Calculations with PET-OMAD-S, performed in UPET 0.3.1, provide the density and volume per atom of the 14 crystals of space group I-42m gathered in the following table. Note that the mean atomic mass is determined by the composition, not by the calculations.

| crystal | mean atomic mass (u) | density (g/cm³) | volume per atom (Å³) |
|---|---|---|---|
| Pt4TeS3 | 125.5 | 10.3 | 20.26 |
| GaIn3Te4 | 115.6 | 6.5 | 29.56 |
| MgAg2SnTe4 | 108.6 | 5.5 | 32.78 |
| Mo3P | 79.7 | 9.3 | 14.25 |
| Ga4As3P | 66.8 | 5.0 | 22.01 |
| ZnCu2PbS4 | 66.0 | 5.4 | 20.12 |
| CdCu2SnS4 | 60.8 | 4.9 | 20.69 |
| B4Sb3As | 60.4 | 6.0 | 16.67 |
| Na4MgZn3As4 | 51.0 | 4.1 | 20.63 |
| Cu3PS4 | 43.7 | 4.3 | 16.74 |
| Ga3AlN4 | 36.5 | 5.4 | 11.15 |
| Al4AsPN2 | 30.2 | 3.3 | 15.23 |
| K6ZnCdH10 | 23.5 | 2.2 | 17.54 |
| CaLi2SiO4 | 18.3 | 3.0 | 10.16 |

A higher mean atomic mass generally goes along with a larger volume per atom in this set. An example of an exception is provided by Mo3P and Na4MgZn3As4. The mean atomic mass is higher for Mo3P (79.7 u) than for Na4MgZn3As4 (51.0 u), but the volume per atom is smaller for Mo3P, at 14.25 Å³ against 20.63 Å³. Another exception is found in Pt4TeS3 and Ga4As3P. Here Pt4TeS3 has the higher mean atomic mass, 125.5 u against 66.8 u for Ga4As3P, while its volume per atom of 20.26 Å³ is smaller than that of Ga4As3P, which is 22.01 Å³. The volume per atom ranges from 10.16 Å³ for CaLi2SiO4 to 32.78 Å³ for MgAg2SnTe4. Averaged over the 3 crystals that contain tellurium, the volume per atom is 27.53 Å³, while the remaining crystals average 16.84 Å³.

A calculation of this type cannot tell us whether each crystal is possible to make. Some of those listed have only been described on paper.